# Crystals that contain zirconium: calculated density and volume per atom

I calculated the density and volume per atom of 8 crystals that contain zirconium with PBE in the unnamed code and list the results in the table below. Unlike the other columns, the mean atomic mass requires no calculation and is derived from the formula alone.

| crystal | structure | density (g/cm³) | mean atomic mass (u) | volume per atom (Å³) |
|---|---|---|---|---|
| Zr6RuGe | P4/mmm | 7.297 | 90 | 20.5 |
| ZrNbTe3 | P2_1/m | 7.143 | 113 | 26.4 |
| Zr2PdO6 | Fm-3m | 6.705 | 43 | 10.6 |
| NaZr3 | P6_3/mmc | 5.187 | 74 | 23.7 |
| Zr3Cd2 | P4/mmm | 5.074 | 100 | 32.6 |
| Zr2Si3 | P-3m1 | 4.709 | 53 | 18.8 |
| ZrSi3 | P6/mmm | 4.567 | 44 | 15.9 |
| ZrAl3B3N | P-62m | 3.686 | 27 | 12.3 |

I find the largest volume per atom for Zr3Cd2 and the smallest for Zr2PdO6, at 32.6 Å³ and 10.6 Å³ respectively. In general, the volume per atom is larger where the mean atomic mass is higher, although the trend is not strict. An exception is found for Zr6RuGe and NaZr3: the mean atomic mass of Zr6RuGe is higher (90 u against 74 u), yet its volume per atom is smaller (20.5 Å³ against 23.7 Å³).